The change in volume per atom and distance to the site's neighbours of 9 point defects in crystals that contain copper were obtained from SevenNet-0 calculations performed with SevenNet and are collected in the table.

| crystal | crystal structure | defect | change in volume (%) | mean distance to neighbours (Å) |
|---|---|---|---|---|
| Ti2GaCuO6 | R3 | In-doped, cell of 40 atoms | 2.51 | 2.1710 |
| AlGaCu2S4 | I-4 | Cd-doped, cell of 32 atoms | 1.90 | 2.5072 |
| CoCu3 | Cmcm | 4.17% Au | 1.88 | 2.6380 |
| Co9Cu5 | P3m1 | 11.1% Fe | 0.70 | 2.5200 |
| Cu | P6_3/mmc | 2.78% Zn | 0.55 | 2.5748 |
| Ga2Cu | P4/mmm | 12.5% Al | -0.02 | 2.6958 |
| NiCu | WC type | 5.56% Co | -0.16 | 2.4975 |
| CrCuSe2 | R3m | 14.3% Co | -0.16 | 2.3907 |
| AlInCu2O4 | P-6m2 | 16.7% Si | -1.17 | 1.8894 |

Among the crystals listed, the distance to the site's neighbours is largest for Ga2Cu with 12.5% Al, at 2.6958 Å, and smallest for AlInCu2O4 with 16.7% Si, at 1.8894 Å. No clear relation between the distance to the site's neighbours and the change in volume per atom is apparent in this table. For Cd-doped AlGaCu2S4 and NiCu with 5.56% Co, the distance to the site's neighbours is nearly identical (2.5072 Å and 2.4975 Å), but the change in volume per atom differs markedly (1.90 % and -0.16 %).